**Table of mean nearest-neighbour distance, elastic constant C11 and elastic constant C44 for crystals of space group R3m**

The mean nearest-neighbour distance, elastic constant C11 and elastic constant C44 of 11 crystals of space group R3m were calculated with MACE-MPA-0, using MACE 0.3.16, and are collected in the table.

```
crystal	mean nearest-neighbour distance (Å)	C11 (GPa)	C44 (GPa)
CdSnTeSe	2.988	62.1	13.4
Al2In3P5	2.471	135.8	29.4
TaNb2MoC3	2.183	485.1	49.9
Si7Sn3	2.478	118.3	28.6
CoNiSi2Sb2	2.523	151.0	40.7
GaInAsN	2.152	129.8	21.7
NbVSiC	2.229	262.9	60.3
AlGaIn2SbAs3	2.560	85.7	19.6
Si9C	2.234	149.5	41.3
Ga5P4N	2.256	134.5	37.2
In4As3P	2.642	93.0	19.2
```

The extremes of mean nearest-neighbour distance are CdSnTeSe with 2.988 Å and GaInAsN with 2.152 Å. There is a general tendency for the elastic constant C11 to decrease as the mean nearest-neighbour distance increases. CoNiSi2Sb2 and GaInAsN go against this: CoNiSi2Sb2 has the larger mean nearest-neighbour distance (2.523 Å against 2.152 Å), yet its elastic constant C11 is higher (151.0 GPa against 129.8 GPa). Compare TaNb2MoC3 and GaInAsN: the mean nearest-neighbour distance is 2.183 Å and 2.152 Å, practically the same, but the elastic constant C11 is 485.1 GPa and 129.8 GPa.